Lattice parameter a, density and band gap of crystals of space group I-42d that contain selenium

We calculate the lattice parameter a, density and band gap of 10 crystals of space group I-42d that contain selenium with r2SCAN+D4, using the unnamed code, and collect the results below.

```
crystal   a (Å)  density (g/cm³)  band gap (eV)
Hg2SeS   6.0337              7.8           0.00
InAgSe2  6.1270              5.7           0.41
GaCuSe2  5.5831              5.6           0.63
Cd2SeS   5.9833              5.2           1.29
AlAgSe2  5.9810              5.0           1.82
Zn2SeS   5.5063              4.8           2.29
LiInSe2  5.9577              4.5           2.15
LiGaSe2  5.8368              4.2           2.76
LiAlSe2  5.8395              3.5           3.51
Mg2SeS   5.7880              2.7           3.68
```

Mg2SeS has the largest band gap in the table, at 3.68 eV, and Hg2SeS the smallest, at 0.00 eV. The band gap and the density mostly move in opposite directions across the table. Zn2SeS and LiInSe2 go the other way. Zn2SeS has the larger band gap, 2.29 eV against 2.15 eV, and still its density is higher, 4.8 g/cm³ against 4.5 g/cm³. The mean band gap is 2.81 eV over the 3 crystals that contain lithium and 1.45 eV over the others.